Table of formation energy, density and volume per atom for crystals of space group Imm2 that contain oxygen

What follows is a table of formation energy, density and volume per atom for 15 crystals of space group Imm2 that contain oxygen, computed with MACE 0.3.16 at the MACE-MPA-0 level. Unlike the other columns, the mean atomic mass is not calculated in these runs. It is derived from the formula alone.

```
crystal	mean atomic mass (u)	formation energy (eV/atom)	density (g/cm³)	volume per atom (Å³)
YScAl2O6	28.38	-3.3793	4.7	10.09
CaHfAl2O6	36.85	-3.2546	6.0	10.22
SrHfAl2O6	41.61	-3.2031	6.5	10.61
BaHfAl2O6	46.58	-3.0686	6.8	11.31
Ti3GeO8	28.69	-2.7890	4.0	11.98
LuYIn2O6	58.95	-2.6164	7.2	13.66
ZrHfTi2Pb4O12	69.31	-2.5502	7.9	14.52
Mg2GeH2O5	20.33	-2.0758	2.6	12.81
Mg2Zn3O5	32.47	-2.0420	4.4	12.33
BaCaRu2O6	47.55	-1.8723	6.2	12.68
GeSnO4	42.56	-1.7612	6.3	11.15
NbIrRu2O8	51.27	-1.4693	7.5	11.34
Na2La2Sb2O	83.33	-1.4560	5.0	27.49
ZnCdSn2O4	59.90	-1.2374	5.2	19.30
Na2LiN3O6	15.91	-1.0295	2.0	12.90
```

Across the table, crystals with a higher formation energy tend to have a larger volume per atom as well, although the trend is not strict. One departure from this trend is NbIrRu2O8: its formation energy of -1.4693 eV/atom is higher than that of LuYIn2O6 (-2.6164 eV/atom), yet its volume per atom, 11.34 Å³, is smaller than the 13.66 Å³ of LuYIn2O6.

The formation energy hardly separates NbIrRu2O8 (-1.4693 eV/atom) from Na2La2Sb2O (-1.4560 eV/atom), while the volume per atom does: 11.34 Å³ against 27.49 Å³. The formation energy increases throughout the series CaHfAl2O6 -3.2546 eV/atom, SrHfAl2O6 -3.2031 eV/atom, BaHfAl2O6 -3.0686 eV/atom, in which only one element changes, going down its group. The formation energy is highest for Na2LiN3O6, with -1.0295 eV/atom, and lowest for YScAl2O6, with -3.3793 eV/atom.